The table below gives the density of states near the Fermi level and net spin moment per atom of 14 films that contain iron, all calculated with PBEsol in Quantum ESPRESSO 7.5.

```
crystal          crystal structure                     film  DOS within 0.2 eV of the Fermi level (states/eV per atom)  net moment per atom (μB)
AlFeCoNi(110)                 P4mm                    6.1 Å                                                       0.52                       1.1
FeGe(10-10)                 P6/mmm                    9.9 Å                                                       0.67                       0.8
V2AlFe3(101)                     –  11 Å, Fe at the surface                                                       0.73                       0.1
FeO(101)                  P4_2/mmc                    9.7 Å                                                       0.75                       1.3
FeB(001)                      Cmcm                    5.9 Å                                                       0.79                       0.7
Fe2Co5(100)                   C2/m                    8.1 Å                                                       0.89                       2.0
MnAl2Fe(110)                P4/mmm                    8.1 Å                                                       0.89                       0.9
FePt(11-20)                   R-3m                    8.1 Å                                                       0.89                       1.7
Fe3Ni2Pt(100)                 Pmma                    7.3 Å                                                       1.00                       1.7
Fe2Co2NiPt(010)               Amm2                    7.3 Å                                                       1.04                       1.7
Fe3Co(100)                    Pmma                    4.0 Å                                                       1.05                       2.5
Fe2CoNi(100)                 I-4m2                    3.5 Å                                                       1.10                       2.1
FeNi(100)                   P4/nmm                    7.3 Å                                                       1.11                       1.7
Fe3Pt(111)              Cu3Au type                    6.4 Å                                                       1.27                       2.2
```

The net spin moment per atom ranges from 0.1 μB for V2AlFe3(101) to 2.5 μB for Fe3Co(100). A larger net spin moment per atom generally goes with a higher density of states near the Fermi level in this table, with some exceptions. One exception is AlFeCoNi(110): its net spin moment per atom of 1.1 μB is larger than the 0.7 μB of FeB(001), but its density of states near the Fermi level, 0.52 states/eV per atom, is lower than that of FeB(001), 0.79 states/eV per atom. Crystals that contain aluminium, 3 in number, show a mean net spin moment per atom of 0.7 μB, compared with 1.7 μB for the rest.